For 9 films with (10-10) faces, surface energy and work function were computed. The method was PBE, and the program was Quantum ESPRESSO. The table shows the results.

```
crystal       crystal structure    film  surface energy (J/m²)  work function (eV)
InP(10-10)            NiAs type  13.4 Å                   0.57                 5.3
Au(10-10)                   hcp  15.1 Å                   0.71                 5.2
NiRu(10-10)                R-3m   4.5 Å                   2.51                 4.7
MgAl(10-10)                R-3m   4.4 Å                   0.79                 3.9
ZrRe2(10-10)           P6_3/mmc  13.7 Å                   2.68                 3.9
Ti(10-10)                   hcp  10.2 Å                   2.05                 3.9
InTl(10-10)                R-3m   5.0 Å                   0.32                 3.9
LiMg2(10-10)                R32   7.9 Å                   0.69                 3.4
CaAgP(10-10)              P-62m  18.3 Å                   0.95                 2.5
```

No clear link between the surface energy and the work function appears here. The surface energy is highest for ZrRe2(10-10) (2.68 J/m²) and lowest for InTl(10-10) (0.32 J/m²).